The table below lists the maximum shift of a host atom and defect formation energy of 10 point defects in crystals that contain sulfur, calculated with PET-OMAD-S in UPET 0.3.1.

```
crystal     crystal structure                                                                             defect  max. shift of a host atom (Å)  defect formation energy (eV)
NbWS4                       –                                                Nb vacancy, sheet, cell of 35 atoms                            0.1                          7.29
CaYPS                    Pmmm               S vacancy, −1.6% biaxial strain in the (100) plane, cell of 31 atoms                            0.1                          4.57
MgZn3S4                  P3m1  S vacancy (site 3 of 4), +1% biaxial strain in the (0001) plane, cell of 31 atoms                            0.5                          3.84
PdPtS4                      –                                                Pd vacancy, sheet, cell of 35 atoms                            0.6                          2.92
Zn2Cd4SeS5                 Cm                                          S vacancy (site 3 of 5), cell of 23 atoms                            0.8                          2.41
HgS                  wurtzite                                                  Ar interstitial, cell of 37 atoms                            0.3                          2.25
Pd4S                  P-42_1c                                                 Pd-on-S antisite, cell of 40 atoms                            0.2                          1.76
Sn4Se3S5                  R3m                                                       Se vacancy, cell of 23 atoms                            0.5                          1.44
Zn3BeS4                   R3m                                                Zn-on-Be antisite, cell of 32 atoms                            0.2                          0.28
PdPt3S4                  Fmmm                                  Pd-on-Pt antisite (site 2 of 2), cell of 24 atoms                            0.0                          0.10
```

The defect formation energy and the maximum shift of a host atom show no clear relation in this table. No crystal here exceeds the S vacancy in Zn2Cd4SeS5 in maximum shift of a host atom, and none falls below the Pd-on-Pt antisite in PdPt3S4, whose value of 0.0 Å compares with 0.8 Å for the S vacancy in Zn2Cd4SeS5. The defects are neutral, and their energies refer to atoms exchanged with the pure elements.